### The defect formation energy and maximum shift of a host atom of point defects in crystals that contain platinum

Here I collect 15 point defects in crystals that contain platinum and give their defect formation energy and maximum shift of a host atom, each calculated with PET-OMAD-S using UPET 0.3.1.

| crystal | crystal structure | defect | defect formation energy (eV) | max. shift of a host atom (Å) |
|---|---|---|---|---|
| PdPt3S4 | Fmmm | Pd-on-Pt antisite (site 2 of 2), cell of 24 atoms | 0.10 | 0.01 |
| Pt7Sb | Fm-3m | Pt-on-Sb antisite, cell of 32 atoms | 0.41 | 0.01 |
| Cu3AgPt | R3m | Ag-on-Pt antisite, cell of 35 atoms | 0.61 | 0.02 |
| PtMo | WC type | Mo-on-Pt antisite, −1% biaxial strain in the (0001) plane, cell of 36 atoms | 0.47 | 0.03 |
| PdPt3Si3Ge | Pm | Pt-on-Pd antisite, cell of 32 atoms | -0.16 | 0.05 |
| Al2Pt | antifluorite | Al vacancy, cell of 23 atoms | 1.35 | 0.05 |
| PdPt | P4/mmm | Pd vacancy, −0.75% biaxial strain in the (001) plane, cell of 31 atoms | 1.29 | 0.07 |
| CuPt7 | Fm-3m | Pt vacancy (next to 2 Cu and 10 Pt), cell of 31 atoms | 1.32 | 0.09 |
| LiMgPt4 | P-6 | Mg-on-Pt antisite (next to 2 Li, 2 Mg and 8 Pt), cell of 36 atoms | -0.61 | 0.09 |
| PtSe2 | – | Se vacancy, sheet, cell of 35 atoms | 1.97 | 0.09 |
| NbPt2Si3 | Pmc2_1 | Nb-on-Pt antisite (5-fold site), cell of 24 atoms | 2.07 | 0.16 |
| BaZnGaPt | R3m | Ga vacancy, cell of 31 atoms | 1.63 | 0.23 |
| PtBiTe | P2_13 | Bi-on-Pt antisite, cell of 24 atoms | 2.18 | 0.28 |
| Pd5PtSi3 | Amm2 | Si-on-Pd antisite (site 2 of 3), cell of 27 atoms | 2.28 | 0.29 |
| Pt2Si3 | P6_3/mmc | Pt vacancy, cell of 29 atoms | 2.50 | 0.63 |

On the whole, the defect formation energy is higher where the maximum shift of a host atom is larger, though not in every case. The Mg-on-Pt antisite in LiMgPt4 and the Ag-on-Pt antisite in Cu3AgPt go against this: with 0.09 Å against 0.02 Å, the Mg-on-Pt antisite in LiMgPt4 has the larger maximum shift of a host atom, while its defect formation energy (-0.61 eV) is lower than that of the Ag-on-Pt antisite in Cu3AgPt (0.61 eV). The highest defect formation energy in the table belongs to the Pt vacancy in Pt2Si3, at 2.50 eV, and the lowest to the Mg-on-Pt antisite in LiMgPt4, at -0.61 eV. For these neutral defects, the energies refer to atoms exchanged with the pure elements.